### Volume per atom and maximum zone-centre phonon frequency without LO shift of crystals of space group P4/mmm that contain antimony

The table below lists the volume per atom and maximum zone-centre phonon frequency without LO shift of 14 crystals of space group P4/mmm that contain antimony, all calculated with PET-MAD-S 1.6 in UPET.

| crystal | volume per atom (Å³) | max. phonon at Γ, no LO shift (cm⁻¹) |
|---|---|---|
| InPb2SbO6 | 13.80 | 735.2 |
| GaPb2SbO6 | 12.57 | 718.8 |
| Ba2InSbO6 | 14.46 | 703.9 |
| LiCu4Sb2P | 20.59 | 435.3 |
| ScSb2S4I | 31.47 | 279.7 |
| Al2SbAs | 21.02 | 270.1 |
| Zn4Sb2S | 22.60 | 233.4 |
| NaSb | 25.72 | 184.0 |
| In2SbP | 24.62 | 180.9 |
| InPt6Sb | 16.43 | 164.9 |
| Pt5PbSb | 18.37 | 162.0 |
| LaYSb2 | 32.64 | 147.6 |
| InSb | 28.62 | 123.3 |
| Pb2SbI | 35.22 | 101.3 |

Pb2SbI tops the list for volume per atom with 35.22 Å³, while GaPb2SbO6 comes last with 12.57 Å³. Where the maximum zone-centre phonon frequency without LO shift is higher, the volume per atom is mostly smaller.

Not every pair fits. With a maximum zone-centre phonon frequency without LO shift of 279.7 cm⁻¹, ScSb2S4I is ahead of Pt5PbSb at 162.0 cm⁻¹, but its volume per atom of 31.47 Å³ is larger than the 18.37 Å³ of Pt5PbSb. Split the table in two. The 3 crystals that contain oxygen average 13.61 Å³ in volume per atom, the remainder 25.21 Å³.